The table lists ionisation energy, electron affinity and band gap for 8 single layers that contain phosphorus. All values were calculated at the HSE06 level with VASP. Input structures: relaxed with PBE.

| crystal | ionisation energy (eV) | electron affinity (eV) | band gap (eV) |
|---|---|---|---|
| PI3 | 6.5 | 3.856 | 2.685 |
| SiP | 6.3 | 3.628 | 2.650 |
| GeP | 6.1 | 3.743 | 2.341 |
| GaP | 5.8 | 3.572 | 2.234 |
| FePTe3 | 5.8 | 4.648 | 1.152 |
| B4P3N | 5.7 | 3.465 | 2.185 |
| BP | 5.4 | 4.044 | 1.399 |
| P2Te2S | 4.8 | 3.706 | 1.055 |

Among the crystals listed, electron affinity is largest for FePTe3 and smallest for B4P3N, with 4.648 eV and 3.465 eV respectively. Across the listed crystals, band gap and electron affinity vary without a clear connection.